The following table gives effective electron mass and lattice parameter a for 9 crystals of space group P-42m. The values were obtained from r2SCAN calculations performed with the unnamed code.

<table>
<tr><th>crystal</th><th>electron mass (mₑ)</th><th>a (Å)</th></tr>
<tr><td>LiTaCu2Se4</td><td>1.0</td><td>5.6556</td></tr>
<tr><td>Ga4SbAs2P</td><td>0.1</td><td>5.7344</td></tr>
<tr><td>HfSn3O8</td><td>0.3</td><td>5.0364</td></tr>
<tr><td>HfGe3O8</td><td>0.3</td><td>4.6793</td></tr>
<tr><td>ZrHf3O8</td><td>0.9</td><td>5.0670</td></tr>
<tr><td>LiTaCu2Te4</td><td>0.9</td><td>5.9409</td></tr>
<tr><td>ScAlIn2N4</td><td>0.2</td><td>4.8340</td></tr>
<tr><td>LiTaCu2S4</td><td>1.1</td><td>5.4944</td></tr>
<tr><td>In2HgS4</td><td>0.2</td><td>5.5997</td></tr>
</table>

Comparing lattice parameter a with effective electron mass across the table reveals no clear trend.